None of the numbers below were measured. The elastic constant C33, elastic constant C11 and mean nearest-neighbour distance of these 8 crystals of three elements were calculated with MACE-MPA-0 in MACE.

| crystal | structure | C33 (GPa) | C11 (GPa) | mean nearest-neighbour distance (Å) |
|---|---|---|---|---|
| SrSnPb | P6_3/mmc | 36.94 | 42.9 | 3.1521 |
| NaYBi | I4/mmm | 77.82 | 67.6 | 3.1086 |
| CdHg2Te3 | P3m1 | 61.33 | 59.0 | 2.8787 |
| HoIr2Sn2 | I4/mmm | 217.42 | 148.4 | 2.7577 |
| Cu2AgRu | I-4m2 | 184.32 | 142.7 | 2.6694 |
| ZnPb2S3 | I4/mmm | 25.33 | 55.5 | 2.4754 |
| TiNb2N3 | P-3m1 | 337.60 | 470.3 | 2.1686 |
| Hf3Ge3N8 | R-3m | 399.51 | 391.2 | 1.9905 |

- SrSnPb has the largest mean nearest-neighbour distance in the table, at 3.1521 Å, and Hf3Ge3N8 the smallest, at 1.9905 Å.
- There is a clear tendency here for a larger mean nearest-neighbour distance to come with a lower elastic constant C11.
- Compare NaYBi with ZnPb2S3. NaYBi has a larger mean nearest-neighbour distance, 3.1086 Å against 2.4754 Å, and still its elastic constant C11, at 67.6 GPa, is higher than that of ZnPb2S3, at 55.5 GPa.